For 6 point defects in crystals that contain sulfur, maximum atomic spin moment, maximum gap near the Fermi level, outward shift of the neighbours and maximum shift of a host atom were calculated with PBE using GPAW. The results are given below.

| crystal | crystal structure | defect | max. spin moment of an atom (μB) | max. gap near the Fermi level (eV) | mean outward shift of neighbours (Å) | max. shift of a host atom (Å) |
|---|---|---|---|---|---|---|
| NbTl3Se2S2 | Fmm2 | S-on-Tl antisite (6-fold site), cell of 32 atoms | 0.16 | 1.65 | 0.24 | 1.1 |
| MoS2 | – | Mo-on-S antisite, sheet, cell of 36 atoms | 1.68 | 0.66 | 0.04 | 0.1 |
| GaS | – | Ga vacancy, sheet, cell of 35 atoms | 0.14 | 1.66 | 0.12 | 0.8 |
| BaS2 | C2/c | Ba vacancy, cell of 23 atoms | 0.10 | 1.38 | 0.05 | 0.2 |
| Ga2SeS | – | Se-on-Ga antisite (next to 1 Ga, 1 S and 2 Se), sheet, cell of 36 atoms | 0.23 | 0.76 | 0.21 | 0.6 |
| Zn2SeS | P-4m2 | Zn-on-S antisite, cell of 32 atoms | 0.23 | 1.21 | 0.12 | 0.2 |

- Maximum atomic spin moment ranges from 0.10 μB for the Ba vacancy in BaS2 to 1.68 μB for the Mo-on-S antisite in MoS2.
- A larger maximum gap near the Fermi level is mostly accompanied by a smaller maximum atomic spin moment.
- Compare the S-on-Tl antisite in NbTl3Se2S2 (maximum gap near the Fermi level 1.65 eV, maximum atomic spin moment 0.16 μB) with the Ba vacancy in BaS2 (maximum gap near the Fermi level 1.38 eV, maximum atomic spin moment 0.10 μB). Here the crystal with the larger maximum gap near the Fermi level has the larger maximum atomic spin moment.